**Density, bulk modulus and Young's modulus of crystals of space group P-62m**

We calculated the density, bulk modulus and Young's modulus of 13 crystals of space group P-62m. The method was PBE, and the program was the unnamed code.

```
crystal	density (g/cm³)	bulk modulus (GPa)	Young's modulus (GPa)
ZrHf5N6	12.5	257	393.6
Zr12MnNiTe4	7.4	114	150.8
ZrHf2Ta3N6	13.2	291	427.7
LiMgP	2.2	59	104.8
Ni6Sn2P	8.5	143	118.5
Ta2WN3	14.3	314	357.5
LaMgGa	5.0	50	82.2
Ni6Sn2C	8.8	155	95.3
AlNi6Sn2	8.4	142	115.6
CaLiAs	3.2	45	86.0
LaInAu	9.6	70	80.0
Zr2HfTa3N6	12.1	289	419.2
LaMgTl	7.0	46	75.1
```

In most cases, a crystal with a higher bulk modulus also has a higher density. This is a tendency, not a law. LaMgTl and LiMgP are a counterexample. With 59 GPa against 46 GPa, LiMgP has the higher bulk modulus. But its density is lower: 2.2 g/cm³, against 7.0 g/cm³ for LaMgTl. The same happens with Ni6Sn2P and LaInAu. Here Ni6Sn2P has the higher bulk modulus (143 GPa, while LaInAu has 70 GPa). Still, Ni6Sn2P has the lower density: 8.5 g/cm³ against 9.6 g/cm³.